The following data cover 13 crystals that contain magnesium. Their band gaps were calculated with HSE06@PBE, using GPAW 26.7.0. Before these calculations, the crystal structures were relaxed with PBE. Unlike the other values, the mean atomic mass is fixed by the formula and was not calculated.

```
crystal       structure  mean atomic mass (u)  band gap (eV)
MgPbSeS             R3m                    86          1.301
BaSrMg4P4         P-3m1                    45          1.890
MgCdSe2             R3m                    74          2.065
MgCdSe2          P6_3mc                    74          2.070
Mg3B2Se6           Pnnm                    52          2.240
Mg3ZnSn2O8         R-3m                    36          2.992
Ba2Li2Mg2O5       P-3m1                    38          3.281
Mg2GaIn3O8         R-3m                    42          3.325
MgZnO2              R3m                    30          3.342
Mg4Zr2SiSnN8         P1                    34          3.498
MgGa2O4             R3m                    33          3.966
Mg3CdF8           Pm-3m                    28          6.661
CaLi2MgP2O8         P-3                    19          7.397
```

There is a general tendency for a higher mean atomic mass to be accompanied by a smaller band gap. MgCdSe2 (P6_3mc) is an exception: its mean atomic mass is higher than that of BaSrMg4P4 (74 u against 45 u), yet its band gap is larger (2.070 eV against 1.890 eV). At 7.397 eV, the band gap of CaLi2MgP2O8 is the largest in the table. The band gap of MgPbSeS, at 1.301 eV, is the smallest.